The table lists the bulk modulus, Young's modulus and volume per atom of 9 crystals that contain yttrium. All values were calculated with PET-OMat-S in UPET 0.3.1.

```
crystal    structure  bulk modulus (GPa)  Young's modulus (GPa)  volume per atom (Å³)
YScIr4         F-43m                 202                  230.5                 17.54
YSc2AlN4        C2/m                 183                  297.6                 11.71
YRhRu2Si2       Cmmm                 179                  235.1                 16.19
YScN2       I4_1/amd                 172                  306.8                 13.18
Y2ScInN4        C2/m                 161                  244.8                 13.53
YCr2BiO6          R3                 148                  155.6                 12.93
Y2AlGaNi8       Cmmm                 140                  175.8                 14.07
YSn2Pb        P4/mmm                  52                   45.1                 27.33
Y3Si2I         P-3m1                  42                   66.2                 27.67
```

Of all entries, YScN2 has the highest Young's modulus (306.8 GPa) and YSn2Pb the lowest Young's modulus (45.1 GPa). There is a clear tendency here. Where the bulk modulus is higher, the Young's modulus is usually higher too. The tendency does not hold for YScIr4 and YScN2. With 202 GPa, YScIr4 has a higher bulk modulus than YScN2 (172 GPa), while its Young's modulus, 230.5 GPa, is lower than that of YScN2 (306.8 GPa).